Table: density, mean nearest-neighbour distance and formation energy of crystals that contain aluminium

The following table covers 19 crystals that contain aluminium. It shows their calculated density, mean nearest-neighbour distance and formation energy, obtained with LDA in CP2K.

```
crystal            density (g/cm³)  mean nearest-neighbour distance (Å)  formation energy (eV/atom)
AlGa3Sb4 (Cm)                  5.4                               2.6220                       -0.15
Al5BiSb4 (R3m)                 4.8                               2.6470                       -0.15
AlIn2SbAs2 (P3m1)              5.3                               2.5941                       -0.19
AlBiSb2Te6 (R3m)               6.8                               2.9595                       -0.19
AlIn2B3N6 (P3m1)               4.9                               1.8248                       -0.21
AlGaIn3AsP4 (Cm)               4.6                               2.4106                       -0.32
Al3Ga2Sb2P3 (R3m)              4.0                               2.4014                       -0.32
AlGa4InAs6 (Cm)                5.2                               2.4440                       -0.33
AlGaIn2P4 (P-42m)              4.2                               2.4017                       -0.36
Al2Ga5As5P2 (R3m)              4.6                               2.3946                       -0.40
AlGa3SbN3 (P3m1)               5.7                               2.0140                       -0.51
Al5As2P3 (I-4m2)               3.0                               2.3749                       -0.58
Al3B3AsN5 (Amm2)               3.2                               1.6020                       -0.73
Al3GaInN5 (R3m)                4.9                               1.9041                       -1.18
AlCuBr2Cl2 (Cm)                4.0                               2.3887                       -1.20
CaMgAlAgS4 (I-4)               3.0                               2.3571                       -1.29
Sc2AlInN4 (Pmmm)               5.6                               2.1345                       -1.50
YAl4N5 (I4/m)                  4.7                               1.9614                       -1.54
ScAl2GaO6 (P-3m1)              4.5                               1.8843                       -3.17
```

A useful pair is Al3GaInN5 and ScAl2GaO6. Their mean nearest-neighbour distance is almost equal (1.9041 Å and 1.8843 Å), but the formation energy is -1.18 eV/atom for Al3GaInN5 and -3.17 eV/atom for ScAl2GaO6. For most crystals here, the mean nearest-neighbour distance and the formation energy change in the same direction. A larger mean nearest-neighbour distance usually comes with a higher formation energy. AlCuBr2Cl2 and AlIn2B3N6 go against this tendency. AlCuBr2Cl2 has the larger mean nearest-neighbour distance of the two (2.3887 Å and 1.8248 Å), but its formation energy of -1.20 eV/atom is lower than that of AlIn2B3N6, which is -0.21 eV/atom. Of the crystals in the table, 6 contain antimony. These have a mean formation energy of -0.25 eV/atom. The other crystals have a mean of -0.99 eV/atom.